# Elastic constant C44 and Young's modulus of crystals with the rock-salt structure

The table lists elastic constant C44 and Young's modulus for 16 crystals with the rock-salt structure, calculated with PBE in Quantum ESPRESSO.

```
crystal  C44 (GPa)  Young's modulus (GPa)
MnTe         22.73                   72.4
ScP          50.52                  156.8
ScN         167.19                  372.9
NbP          43.75                  205.3
GeC         127.66                  263.3
BaSe         15.70                   53.3
SnSb         13.58                   62.5
CrN          88.92                  259.3
PbTe         14.33                   60.2
CaO          75.67                  180.7
TlBr          3.55                   17.2
SrS          26.15                   79.5
SnC         112.08                  237.8
ZnTe         16.35                   54.6
SnSe         18.64                   74.5
GaN         204.93                  345.6
```

Of all the entries, GaN reaches the highest elastic constant C44 and TlBr the lowest, with 204.93 GPa and 3.55 GPa respectively. As a rule, though not without exceptions, the elastic constant C44 is higher for crystals whose Young's modulus is higher. A departure from this pattern is seen for SnSb and BaSe. Their Young's moduli are 62.5 GPa and 53.3 GPa, so SnSb has the higher Young's modulus, but the elastic constants C44 are 13.58 GPa and 15.70 GPa, so the elastic constant C44 of SnSb is lower. Among the 3 crystals that contain nitrogen, the elastic constant C44 averages 153.68 GPa. For the remaining crystals, the average is 41.59 GPa.